## The bulk modulus, transverse speed of sound and longitudinal speed of sound of crystals of four elements

This table covers 10 crystals of four elements. For each, the bulk modulus, transverse speed of sound and longitudinal speed of sound were computed with PET-OMAD-S. UPET was used.

| crystal | structure | bulk modulus (GPa) | transverse speed of sound (km/s) | longitudinal speed of sound (km/s) |
|---|---|---|---|---|
| AlGa3Ag4S8 | C2 | 69.13 | 2.10 | 4.57 |
| ScTaAl2As2 | F222 | 116.19 | 3.22 | 5.48 |
| Ba2CaBiN | P4/mmm | 39.00 | 2.26 | 3.65 |
| CsSnI2Cl | Pmmm | 17.44 | 1.18 | 2.41 |
| Ca4In4Sb3As | R3m | 38.83 | 2.40 | 3.93 |
| Al3GaAs2P2 | Pm | 74.12 | 3.36 | 6.03 |
| Cs3KPd2Cl8 | Fmmm | 11.70 | 1.48 | 2.55 |
| Hf5TiMo2N4 | C2 | 184.79 | 2.81 | 5.12 |
| ZrHfV2Re2 | Imm2 | 181.50 | 1.90 | 4.39 |
| AlGa2In3P6 | C222 | 71.58 | 2.85 | 5.26 |

On the whole, the longitudinal speed of sound is higher in crystals whose transverse speed of sound is higher. The trend is not without exceptions. One exception is Ba2CaBiN compared with ZrHfV2Re2: Ba2CaBiN has the higher transverse speed of sound of the two (2.26 km/s against 1.90 km/s), yet its longitudinal speed of sound is lower (3.65 km/s against 4.39 km/s). The same kind of deviation is also seen when Ca4In4Sb3As is compared with AlGa3Ag4S8. A higher transverse speed of sound is computed for Ca4In4Sb3As (2.40 km/s against 2.10 km/s). Even so, a lower longitudinal speed of sound is computed for Ca4In4Sb3As (3.93 km/s) than for AlGa3Ag4S8 (4.57 km/s). At the top of the range in transverse speed of sound stands Al3GaAs2P2, with 3.36 km/s. At the bottom stands CsSnI2Cl, with 1.18 km/s.

Whether each of these crystals can actually be made is not shown by such calculations. Some are known only on paper.